The table below lists 11 crystals of space group Pmm2 that contain phosphorus. For each crystal it gives the formation energy, band gap and density. All values were calculated with LDA in CP2K 2026.2.

| crystal | formation energy (eV/atom) | band gap (eV) | density (g/cm³) |
|---|---|---|---|
| Al2GaInP4 | -0.4708 | 1.4 | 3.6 |
| Al4As3P | -0.5293 | 1.3 | 3.5 |
| Al5GaAs5P | -0.4886 | 1.3 | 3.9 |
| Ga4As3P | -0.3474 | 0.7 | 5.1 |
| Al4Sb3P | -0.2699 | 0.6 | 4.0 |
| AlInSbP | -0.2247 | 0.3 | 4.6 |
| Co2Ni2As3P | -0.3489 | 0.0 | 7.9 |
| In4As3P | -0.2072 | 0.0 | 5.5 |
| Co2Ni2AsP3 | -0.4667 | 0.0 | 7.0 |
| ZrMoPBr | -0.7165 | 0.0 | 6.6 |
| MgInP2C2 | 0.3591 | 0.0 | 3.7 |

There is a tendency in the table. Crystals with a larger band gap generally show a lower density. It holds for most crystals, but not necessarily for all. Be careful with this trend. For Ga4As3P, the band gap is 0.7 eV and the density is 5.1 g/cm³. For MgInP2C2, the band gap is 0.0 eV and the density is 3.7 g/cm³. Here the larger band gap comes with a density that is higher. Which crystal has the highest density? The answer is Co2Ni2As3P, with 7.9 g/cm³. The lowest density is found for Al4As3P, with 3.5 g/cm³.